In this exercise we look at 9 crystals that contain platinum. Their net spin moment per atom, degree of spin polarisation near the Fermi level and density of states near the Fermi level were calculated with LDA, using SIESTA, and are listed in the table. The crystal structures were relaxed beforehand with PBEsol, a different method from the one used for these values. Mean atomic masses come straight from the formula, not from the calculations.

| crystal | net moment per atom (μB) | mean atomic mass (u) | degree of spin polarisation (%) | DOS within 0.2 eV of the Fermi level (states/eV per atom) |
|---|---|---|---|---|
| Co3Pt2Re3 (P-6m2) | 0.27 | 140.7 | 23.5 | 1.0 |
| Co4Pt5 (I4/mmm) | 0.96 | 134.6 | 36.6 | 1.0 |
| MnNi2Pd2Pt3 (Cmmm) | 0.63 | 121.3 | 17.7 | 1.4 |
| Mn3PtRu2Sb3 (P3m1) | 0.96 | 103.0 | 15.7 | 0.7 |
| Fe4Pt (I4/mmm) | 2.15 | 83.7 | 40.5 | 1.2 |
| Co7Pt (Fmm2) | 1.44 | 76.0 | 56.4 | 0.9 |
| Mn5Co3NiPt (P4mm) | 2.12 | 70.5 | 48.0 | 0.9 |
| MnAl5Co2AuPt (Pm) | 0.12 | 70.0 | 22.2 | 0.5 |
| MnAl5Co2CuPt (Pm) | 0.15 | 56.6 | 4.6 | 0.6 |

A larger net spin moment per atom mostly goes with a higher degree of spin polarisation near the Fermi level in this table. Mn3PtRu2Sb3 goes against this tendency. Its net spin moment per atom is larger than that of Co3Pt2Re3 (0.96 μB against 0.27 μB), yet its degree of spin polarisation near the Fermi level, 15.7 %, is lower than the 23.5 % of Co3Pt2Re3. Compare Fe4Pt and Co7Pt as well. The net spin moment per atom of Fe4Pt (2.15 μB) is larger than that of Co7Pt (1.44 μB), while the degree of spin polarisation near the Fermi level of Fe4Pt is lower, with 40.5 % against 56.4 %. Of all the crystals listed, Fe4Pt has the largest net spin moment per atom (2.15 μB) and MnAl5Co2AuPt the smallest (0.12 μB).